Outward shift of the neighbours, maximum shift of a host atom and defect formation energy of phosphorus vacancies

Using PBEsol as implemented in the unnamed plane-wave code, we obtain the outward shift of the neighbours, maximum shift of a host atom and defect formation energy of 8 phosphorus vacancies, shown in the table.

| crystal | crystal structure | defect | mean outward shift of neighbours (Å) | max. shift of a host atom (Å) | defect formation energy (eV) |
|---|---|---|---|---|---|
| Ta2AsP | P-6m2 | P vacancy, cell of 35 atoms | 0.0 | 0.030 | 4.90 |
| GaInP2 | R-3m | P vacancy, cell of 27 atoms | 0.2 | 0.225 | -0.20 |
| HgP4 | P2_1/c | P vacancy (next to 2 P), cell of 39 atoms | -0.2 | 0.811 | 1.10 |
| Ga2InAsP2 | Imm2 | P vacancy, cell of 29 atoms | -0.2 | 0.952 | 3.00 |
| AlGa5As3P3 | Pm | P vacancy (site 1 of 3), cell of 23 atoms | -0.1 | 0.575 | 3.01 |
| Ga6AsP5 | P3m1 | P vacancy (site 3 of 5), cell of 47 atoms | -0.2 | 0.424 | 3.14 |
| AlGa3SbAs2P | Cm | P vacancy, cell of 31 atoms | -0.2 | 0.930 | 3.15 |
| AlIn4Sb2P3 | R3m | P vacancy (site 2 of 3), cell of 29 atoms | -0.4 | 0.651 | 2.36 |

Across the table, the maximum shift of a host atom does not follow the defect formation energy in any clear way. Separating the 5 crystals that contain arsenic from the rest gives mean values of defect formation energy of 3.44 eV and 1.09 eV, respectively. We treat the defects as neutral and take the pure elements as the reservoirs for exchanged atoms.